**Crystals of two elements: mean nearest-neighbour distance, entropy at 298 K and linear thermal expansion coefficient at 300 K**

We calculated the mean nearest-neighbour distance, entropy at 298 K and linear thermal expansion coefficient at 300 K of 12 crystals of two elements. The method was PBEsol, and the program was Quantum ESPRESSO 7.5.

```
crystal    structure  mean nearest-neighbour distance (Å)  entropy at 298 K (J/(K·mol of atoms))  linear thermal expansion at 300 K (×10⁻⁶/K)
AlH3            R-3c                                 1.72                                    7.8                                         8.96
NbN          WC type                                 2.22                                   14.0                                         4.19
OsP4          P2_1/c                                 2.21                                   19.2                                         4.70
Ca2N            R-3m                                 2.40                                   24.7                                        10.51
ScAl2    cubic Laves                                 2.81                                   25.1                                        11.60
NbAs2           C2/m                                 2.60                                   28.5                                         6.88
TiGa          P4/mmm                                 2.77                                   29.3                                        11.02
SrS        rock salt                                 2.98                                   33.9                                        13.32
ScGa3     Cu3Au type                                 2.86                                   35.0                                        17.78
PbF2        fluorite                                 2.55                                   37.3                                        27.19
CaCd       CsCl type                                 3.26                                   45.2                                        20.88
CaPb          P4/mmm                                 3.38                                   47.2                                        23.85
```

The mean nearest-neighbour distance is largest for CaPb (3.38 Å) and smallest for AlH3 (1.72 Å). The mean nearest-neighbour distance and the entropy at 298 K tend to rise together. A larger mean nearest-neighbour distance usually comes with a higher entropy at 298 K. Compare ScAl2 and PbF2: mean nearest-neighbour distance 2.81 Å and 2.55 Å, entropy at 298 K 25.1 J/(K·mol of atoms) and 37.3 J/(K·mol of atoms). Here the crystal with the larger mean nearest-neighbour distance has the lower entropy at 298 K, against the trend.